Minimum direct gap and ionisation energy for a set of films that contain oxygen

Calculations with RPBE in GPAW 26.7.0 give the minimum direct gap and ionisation energy for each of the 6 films that contain oxygen in the table. The geometry of each crystal was taken from a previous relaxation with LDA.

| crystal | crystal structure | film | minimum direct gap (eV) | ionisation energy (eV) |
|---|---|---|---|---|
| Si2N2O(010) | Cmc2_1 | 11.0 Å | 3.4 | 6.4 |
| Ta2O5(110) | Cmmm | 3.7 Å | 2.8 | 6.5 |
| Ga3InO6(100) | – | 12 Å, In at the surface | 2.4 | 6.6 |
| AlGa3O6(100) | – | 12 Å, Al at the surface | 2.8 | 6.7 |
| Ga2O3(100) | – | 12 Å, Ga at the surface | 2.5 | 7.0 |
| TiO2(110) | P4_2/mnm | 12.9 Å | 2.2 | 7.2 |

The ionisation energy ranges from 6.4 eV for Si2N2O(010) to 7.2 eV for TiO2(110). On the whole, the minimum direct gap and the ionisation energy move in opposite directions: where the minimum direct gap is larger, the ionisation energy is mostly lower. Not every pair follows the tendency. AlGa3O6(100) has the larger minimum direct gap (2.8 eV, compared with 2.4 eV for Ga3InO6(100)), yet its ionisation energy is higher (6.7 eV, compared with 6.6 eV).